The formation energy, birefringence and maximum zone-centre phonon frequency without LO shift of 7 crystals that contain oxygen were calculated with PBEsol in the unnamed code, and the results are collected in the following table.

| crystal | formation energy (eV/atom) | birefringence, extraordinary less ordinary index | max. phonon at Γ, no LO shift (cm⁻¹) |
|---|---|---|---|
| HfTiPb2O6 (I4mm) | -2.466 | -0.061 | 806.56 |
| SrTiO3 (I4/mcm) | -3.259 | 0.006 | 820.47 |
| BaO2 (I4/mmm) | -1.987 | 0.068 | 917.34 |
| Li2TaNbO6 (R-3) | -2.678 | 0.108 | 888.18 |
| In2O3 (Ia-3) | -1.649 | 0.000 | 597.93 |
| ZrHfPb2O6 (P4/mmm) | -2.507 | -0.001 | 758.21 |
| YAlO3 (R-3c) | -3.398 | -0.048 | 760.52 |

No clear relation between maximum zone-centre phonon frequency without LO shift and formation energy is apparent in this table. The formation energy ranges from -3.398 eV/atom for YAlO3 to -1.649 eV/atom for In2O3. A similar maximum zone-centre phonon frequency without LO shift does not imply a similar formation energy: ZrHfPb2O6 and YAlO3 agree closely in maximum zone-centre phonon frequency without LO shift (758.21 cm⁻¹ and 760.52 cm⁻¹), yet their formation energies are -2.507 eV/atom and -3.398 eV/atom. Calculations of this kind do not show whether all of these crystals can be made, and some of them exist only on paper.